## Calculated mean nearest-neighbour distance, electron affinity and band gap of single layers

The table lists the mean nearest-neighbour distance, electron affinity and band gap of 12 single layers, which I calculated with PBE+D3(BJ) in VASP 6.6.1.

```
crystal	mean nearest-neighbour distance (Å)	electron affinity (eV)	band gap (eV)
GeSe2	2.571	5.798	0.000
VS2	2.349	5.891	0.000
HfSn3Se8	2.707	5.748	0.300
HfSnS4	2.551	6.202	0.330
Sc2Te3	2.864	4.761	0.406
TeI	2.896	4.563	0.824
ZrHf3S8	2.541	5.200	1.141
InTe	2.825	3.860	1.600
IO3	1.870	6.110	1.942
AgSO3F	1.613	4.459	2.335
YBiI6	3.036	3.401	3.084
AlCl3	2.332	2.353	5.548
```

Broadly, the electron affinity falls as the band gap rises across the table, though not in every case. Compared with Sc2Te3, IO3 has a larger band gap (1.942 eV against 0.406 eV) and still an electron affinity that is larger (6.110 eV against 4.761 eV).